**Calculated values: effective electron mass, band gap and effective hole mass of crystals of three elements**

The table lists the effective electron mass, band gap and effective hole mass of 8 crystals of three elements, calculated with LDA in CP2K 2026.2. The crystal structures were relaxed beforehand with PBE+D3(BJ).

```
crystal	structure	electron mass (mₑ)	band gap (eV)	hole mass (mₑ)
B4PN3	Pmm2	0.29	0.49	0.4
GaInS2	P-3m1	0.14	0.67	0.3
SiSn3S8	C2/m	0.37	0.86	0.6
SbAsS3	Pmn2_1	0.38	0.93	1.1
Sb8SeS11	Pm	0.45	0.98	1.0
Hg6Si2O7	C2/m	0.66	1.20	0.7
ZrBrN	R-3m	0.87	1.33	0.8
ScB7N8	Amm2	1.24	1.38	4.9
```

In most pairs of crystals, the one whose effective hole mass is larger also has the larger effective electron mass. Take SbAsS3 and Hg6Si2O7. The effective hole mass of SbAsS3 is larger, 1.1 mₑ against 0.7 mₑ, but its effective electron mass, 0.38 mₑ, is smaller than that of Hg6Si2O7, 0.66 mₑ. The mean effective hole mass is 2.0 mₑ for the 3 crystals that contain nitrogen and 0.7 mₑ for all other crystals in the table.

Measured band gaps are usually larger than those obtained with LDA.